Calculations with MACE-MPA-0 in MACE 0.3.16 were made for 7 point defects in crystals that contain copper, and the defect formation energy and maximum shift of a host atom obtained from them are listed below.

| crystal | crystal structure | defect | defect formation energy (eV) | max. shift of a host atom (Å) |
|---|---|---|---|---|
| TiAlCu6 | Pmm2 | Al-on-Ti antisite, cell of 32 atoms | -0.6 | 0.046 |
| Cu2Sb | P4/nmm | Cu vacancy (12-fold site), cell of 23 atoms | 0.4 | 0.108 |
| Ga2Cu2SeS3 | C2 | Cu vacancy, cell of 31 atoms | 0.4 | 0.137 |
| NiCuSi | half-Heusler | Cu-on-Ni antisite, cell of 24 atoms | 0.6 | 0.095 |
| ScInCu | P6_3/mmc | Cu vacancy, cell of 35 atoms | 0.9 | 0.138 |
| InCuSe2 | P-4m2 | In vacancy, cell of 31 atoms | 2.1 | 0.192 |
| YZnCuP2 | P3m1 | P vacancy (next to 1 Cu and 3 Zn), cell of 29 atoms | 2.4 | 0.314 |

As a tendency, the defect formation energy increased along with the maximum shift of a host atom across the table. This did not hold for the Cu vacancy in Ga2Cu2SeS3 and the Cu-on-Ni antisite in NiCuSi. The maximum shift of a host atom of the Cu vacancy in Ga2Cu2SeS3 was larger (0.137 Å against 0.095 Å), while its defect formation energy was lower (0.4 eV against 0.6 eV). The largest maximum shift of a host atom in the table was that of the P vacancy in YZnCuP2, 0.314 Å, and the smallest was that of the Al-on-Ti antisite in TiAlCu6, 0.046 Å. Each defect was neutral, and its energy was taken relative to the pure elements with which atoms were exchanged.